**Calculated volume per atom, formation energy and minimum direct gap for crystals that contain phosphorus**

This entry holds the volume per atom, formation energy and minimum direct gap of 12 crystals that contain phosphorus, as calculated with PBE in CP2K 2026.2. The mean atomic masses were worked out from the formulas alone.

\begin{tabular}{lrrrr}
\hline
crystal & volume per atom (Å³) & formation energy (eV/atom) & minimum direct gap (eV) & mean atomic mass (u) \\
\hline
B7As2P3N2 (Imm2) & 10.595 & -0.114 & 0.3 & 24.75 \\
Sr3BPO3 (P6\_3/mmc) & 19.732 & -2.319 & 2.2 & 44.08 \\
Y4PClO4 (P2/m) & 17.138 & -3.051 & 1.7 & 48.60 \\
AlGa2AsP2 (I-4m2) & 21.904 & -0.482 & 1.2 & 50.55 \\
Al2SbP (P3m1) & 25.300 & -0.330 & 0.2 & 51.67 \\
YGaP2 (P-4m2) & 26.087 & -0.641 & 0.5 & 55.14 \\
AlGaIn2P4 (P3m1) & 23.771 & -0.381 & 0.6 & 56.28 \\
Al3Sb2P (P3m1) & 26.966 & -0.271 & 0.2 & 59.24 \\
Al2In5As3P4 (R3m) & 26.199 & -0.304 & 0.2 & 69.77 \\
HfZnP2 (R3m) & 23.139 & -0.469 & 1.6 & 76.45 \\
K6SbPTe8 (Amm2) & 39.717 & -0.646 & 0.2 & 88.01 \\
LuNiP (half-Heusler) & 16.884 & -0.950 & 1.1 & 88.21 \\
\hline
\end{tabular}

K6SbPTe8 has the largest volume per atom here, at 39.717 Å³, and B7As2P3N2 the smallest, at 10.595 Å³. Broadly, a larger minimum direct gap comes with a smaller volume per atom in this table, although the pattern is not strict.

The tendency does not hold for HfZnP2 and B7As2P3N2. Although HfZnP2 has the larger minimum direct gap, 1.6 eV compared with 0.3 eV, its volume per atom of 23.139 Å³ is larger than the 10.595 Å³ of B7As2P3N2. Averaged over the 3 crystals that contain antimony, the volume per atom is 30.661 Å³. For the rest it is 20.605 Å³.